# Crystals of space group Cm that contain oxygen: band gap, density, effective electron mass and mean nearest-neighbour distance

For 9 crystals of space group Cm that contain oxygen, the band gap, density, effective electron mass and mean nearest-neighbour distance were calculated with rev-vdW-DF2, using VASP. The results are gathered in the table below.

| crystal | band gap (eV) | density (g/cm³) | electron mass (mₑ) | mean nearest-neighbour distance (Å) |
|---|---|---|---|---|
| MgZn2SnO4 | 0.96 | 5.596 | 0.24 | 2.0267 |
| MgGe2SnO4 | 1.27 | 5.256 | 0.42 | 1.9725 |
| Li7AgO4 | 2.11 | 3.237 | 0.64 | 1.9704 |
| Ba2CuAgO3 | 1.57 | 5.373 | 0.79 | 2.0631 |
| Mg2GePbO4 | 1.37 | 6.320 | 0.48 | 2.0185 |
| Ge3Pb5O8 | 0.76 | 8.082 | 0.62 | 2.1087 |
| CdSn3O4 | 0.86 | 6.692 | 0.36 | 2.1593 |
| CdGe2SnO4 | 1.03 | 6.232 | 0.40 | 1.9852 |
| NaLi7O4 | 4.33 | 2.056 | 0.66 | 1.9664 |

- There is a tendency in the table for the band gap to be smaller where the density is higher.
- We should not read too much into this tendency. For Mg2GePbO4 the density is 6.320 g/cm³ and for MgZn2SnO4 it is 5.596 g/cm³, so Mg2GePbO4 has the higher density. Its band gap, however, is larger, at 1.37 eV against 0.96 eV.
- Among the crystals, 4 contain tin. Their mean band gap is 1.03 eV, against 2.03 eV for the other crystals.